Band gap, mean nearest-neighbour distance and density of crystals that contain magnesium

Here we look at 12 crystals that contain magnesium. For each of them the table gives the band gap, mean nearest-neighbour distance and density, calculated with rVV10 in the unnamed plane-wave code.

```json
[
  {"crystal": "MgO (rock salt)", "band gap (eV)": 4.5, "mean nearest-neighbour distance (Å)": 2.1260, "density (g/cm³)": 3.5},
  {"crystal": "MgAsSe3 (R-3)", "band gap (eV)": 1.1, "mean nearest-neighbour distance (Å)": 2.4562, "density (g/cm³)": 4.4},
  {"crystal": "MgCd3Sn2O6 (P4mm)", "band gap (eV)": 0.0, "mean nearest-neighbour distance (Å)": 2.2212, "density (g/cm³)": 5.7},
  {"crystal": "MgSc2Se4 (R-3m)", "band gap (eV)": 1.4, "mean nearest-neighbour distance (Å)": 2.5683, "density (g/cm³)": 3.6},
  {"crystal": "MgGe3O4 (Amm2)", "band gap (eV)": 1.3, "mean nearest-neighbour distance (Å)": 2.0072, "density (g/cm³)": 4.2},
  {"crystal": "MgAu (CsCl type)", "band gap (eV)": 0.0, "mean nearest-neighbour distance (Å)": 2.8758, "density (g/cm³)": 10.0},
  {"crystal": "MgO (Pm-3n)", "band gap (eV)": 2.6, "mean nearest-neighbour distance (Å)": 1.9877, "density (g/cm³)": 2.3},
  {"crystal": "MgSiTe3 (R3m)", "band gap (eV)": 0.0, "mean nearest-neighbour distance (Å)": 2.8260, "density (g/cm³)": 5.1},
  {"crystal": "MgPSe3 (R-3)", "band gap (eV)": 1.9, "mean nearest-neighbour distance (Å)": 2.3458, "density (g/cm³)": 4.0},
  {"crystal": "MgCd3Ge2O6 (P4mm)", "band gap (eV)": 0.0, "mean nearest-neighbour distance (Å)": 2.1811, "density (g/cm³)": 5.5},
  {"crystal": "MgGeSn2O4 (Pm)", "band gap (eV)": 1.0, "mean nearest-neighbour distance (Å)": 2.0670, "density (g/cm³)": 4.7},
  {"crystal": "MgSnSe2 (P4/nmm)", "band gap (eV)": 0.2, "mean nearest-neighbour distance (Å)": 2.7617, "density (g/cm³)": 4.2}
]
```

There is a tendency in the table for the density to be lower where the band gap is larger. The tendency is not without exceptions. Compare MgAsSe3 with MgSnSe2: the band gap of MgAsSe3, 1.1 eV, is larger than the 0.2 eV of MgSnSe2, and yet the density of MgAsSe3, 4.4 g/cm³, is higher than that of MgSnSe2, 4.2 g/cm³.